The mean nearest-neighbour distance, band gap and density below were calculated for 11 crystals with the zinc-blende structure with SOGGA, using VASP.

| crystal | mean nearest-neighbour distance (Å) | band gap (eV) | density (g/cm³) |
|---|---|---|---|
| BP | 1.953 | 1.01 | 3.0 |
| MgSe | 2.566 | 2.51 | 3.3 |
| MgTe | 2.783 | 2.34 | 3.8 |
| BeSe | 2.217 | 2.35 | 4.4 |
| ZnSe | 2.433 | 1.29 | 5.4 |
| InAs | 2.628 | 0.00 | 5.6 |
| GaSb | 2.635 | 0.16 | 5.6 |
| InSb | 2.813 | 0.00 | 5.7 |
| ZnTe | 2.617 | 1.32 | 5.8 |
| HgTe | 2.808 | 0.00 | 8.0 |
| PtS | 2.302 | 0.00 | 10.0 |

Averaged over the 3 crystals that contain selenium, the band gap is 2.05 eV. For the others it is 0.60 eV. A larger band gap tends to go with a lower density. One exception is BeSe compared with BP: a larger band gap (2.35 eV against 1.01 eV), but a higher density (4.4 g/cm³ against 3.0 g/cm³).